Surface energy and minimum direct gap of films with (11-20) faces that contain arsenic

Listed here are 10 films with (11-20) faces that contain arsenic together with their surface energy and minimum direct gap, each obtained from a PBEsol calculation in GPAW 26.7.0.

```
crystal	crystal structure	film	surface energy (J/m²)	minimum direct gap (eV)
Al3As2P(11-20)	P3m1	5.9 Å	0.910	0.37
GaInSbAs(11-20)	R3m	10.8 Å	0.557	0.56
InBAs2(11-20)	R3m	7.6 Å	0.212	0.64
AlB2Sb2As(11-20)	P3m1	7.6 Å	0.974	0.65
In2SbAs(11-20)	P3m1	6.7 Å	0.436	1.07
AlGa2As3(11-20)	P3m1	10.1 Å	0.732	1.09
Li2AlCuAs2(11-20)	R3m	4.1 Å	0.515	1.13
Al2InAs3(11-20)	P3m1	8.2 Å	0.668	1.38
AlGa2As2P(11-20)	P3m1	8.0 Å	0.755	1.42
AlIn2AsP2(11-20)	P3m1	4.1 Å	0.563	1.96
```

At 1.96 eV, the minimum direct gap of AlIn2AsP2(11-20) is the largest listed, whereas that of Al3As2P(11-20), at 0.37 eV, is the smallest. Whatever the minimum direct gap, the surface energy varies without any evident dependence on it in this set.